This table lists outward shift of the neighbours, maximum shift of a host atom and defect formation energy for 9 calcium vacancies, all calculated with r2SCAN in VASP.

```
crystal,crystal structure,defect,mean outward shift of neighbours (Å),max. shift of a host atom (Å),defect formation energy (eV)
CaCd3O4,P4/mmm,"Ca vacancy, cell of 31 atoms",0.136,0.202,9.102
CaPd3O4,Pm-3n,"Ca vacancy, cell of 31 atoms",0.108,0.108,6.854
Ca4Sb2O,I4/mmm,"Ca vacancy (10-fold site), cell of 34 atoms",0.342,0.342,4.346
Ca6SiBiN2,Fm-3m,"Ca vacancy, cell of 39 atoms",0.147,0.164,4.189
CaAgAs,P-62m,"Ca vacancy, cell of 26 atoms",-0.040,0.113,3.966
CaBr2,P4_2/mnm,"Ca vacancy, cell of 23 atoms",-0.004,0.075,2.071
CaPb3,Cu3Au type,"Ca vacancy, cell of 31 atoms",-0.090,0.090,2.033
CaSi2,R-3m,"Ca vacancy, cell of 47 atoms",-0.001,0.100,1.230
SrCa,P4/mmm,"Ca vacancy, cell of 31 atoms",0.016,0.103,1.102
```

The Ca vacancy in CaCd3O4 has the highest defect formation energy here, 9.102 eV. At the other end is the Ca vacancy in SrCa, with 1.102 eV. There's a general trend here: the higher the defect formation energy, the larger the maximum shift of a host atom, more or less. The Ca vacancy in CaBr2 and the Ca vacancy in SrCa don't follow the trend. The defect formation energy of the Ca vacancy in CaBr2 is 2.071 eV, that of the Ca vacancy in SrCa 1.102 eV, yet the Ca vacancy in CaBr2 has the smaller maximum shift of a host atom: 0.075 Å against 0.103 Å. The 3 crystals that contain oxygen have a mean defect formation energy of 6.767 eV, the rest 2.432 eV. The defects here are neutral, and their energies are for atoms exchanged with the pure elements.